### Calculated density of states near the Fermi level and work function of films with (110) faces

We report the density of states near the Fermi level and work function of 13 films with (110) faces. The values were obtained from PBE calculations in GPAW 26.7.0. Before these calculations, the structures were relaxed with PBEsol, which is a different method.

```
crystal        crystal structure                    film  DOS within 0.2 eV of the Fermi level (states/eV per atom)  work function (eV)
Pt(110)                      fcc                   4.2 Å                                                       2.51                 5.3
TiV2W(110)               Heusler                   8.7 Å                                                       1.60                 4.6
HfCo(110)                      –  9 Å, Hf at the surface                                                       0.67                 3.9
ScInCu2(110)             Heusler                   4.5 Å                                                       0.67                 3.9
NiPdSiGe(110)               Pmm2                   9.3 Å                                                       0.27                 4.6
CdSnS2(110)               P4/mmm                  11.1 Å                                                       0.15                 4.1
Mn2AlAu(110)                Pmmm                   4.5 Å                                                       0.92                 4.5
AlCuPtIr(110)                  –  8 Å, Pt at the surface                                                       0.63                 5.1
AlFeCo2(110)             Heusler                   8.0 Å                                                       0.68                 4.5
NiPtSi2(110)                P4mm                   9.2 Å                                                       0.23                 4.8
Al2CuRu(110)              P4/mmm                   8.6 Å                                                       0.39                 4.7
TaNb3(110)                 Fm-3m                   9.3 Å                                                       1.32                 4.6
W2Mo3(110)                  C2/m                  12.6 Å                                                       0.80                 4.4
```

The density of states near the Fermi level is highest for Pt(110) and lowest for CdSnS2(110). The data give no clear sign that the density of states near the Fermi level depends on the work function.